The table lists the volume per atom and density of 16 crystals that contain platinum, calculated with PBE in VASP 6.6.1. The mean atomic mass is not a calculated result but follows directly from the chemical formula.

| crystal | structure | mean atomic mass (u) | volume per atom (Å³) | density (g/cm³) |
|---|---|---|---|---|
| Be2Pt | P4/mmm | 71.03 | 13.2 | 8.9 |
| PtBi | rock salt | 202.03 | 23.7 | 14.2 |
| ZnPt9Si6 | P1 | 124.35 | 15.4 | 13.4 |
| Cu3AgPd4Pt2Ir2 | P1 | 124.90 | 14.6 | 14.2 |
| PtBF6 | R-3 | 39.98 | 10.5 | 6.3 |
| PtSiPb3 | cubic perovskite | 168.95 | 31.7 | 8.9 |
| CrPtSe3 | cubic perovskite | 96.80 | 24.7 | 6.5 |
| PdPt3Se8 | P-1 | 110.29 | 24.0 | 7.6 |
| VPtSe2 | P4/mmm | 100.99 | 16.6 | 10.1 |
| PtH3 | Cu3Au type | 49.53 | 6.5 | 12.7 |
| PtS3 | Fm-3m | 72.81 | 15.2 | 8.0 |
| PdPtSe2 | Pmmm | 114.86 | 22.4 | 8.5 |
| Ca4Pt | Pm-3m | 71.08 | 36.7 | 3.2 |
| Pt3Te | Cu3Au type | 178.21 | 17.7 | 16.7 |
| Pt2S | antifluorite | 140.74 | 16.8 | 13.9 |
| K2Be2Pt | P6/mmm | 58.26 | 32.6 | 3.0 |

Ordered by mean atomic mass, the crystals fall roughly into the same order of density. PdPt3Se8 is an exception: its mean atomic mass is higher than that of PtH3 (110.29 u against 49.53 u), yet its density is lower (7.6 g/cm³ against 12.7 g/cm³).

The volume per atom of PdPt3Se8 is 24.0 Å³, against 6.5 Å³ for PtH3. This larger volume more than offsets the heavier atoms of PdPt3Se8, so PdPt3Se8 is the less dense of the two, density being mean atomic mass over volume per atom. Be2Pt and Ca4Pt have nearly the same mean atomic mass, 71.03 u and 71.08 u, but clearly different values of density, 8.9 g/cm³ and 3.2 g/cm³. PBE usually gives volumes slightly larger than measured, and therefore densities slightly too low.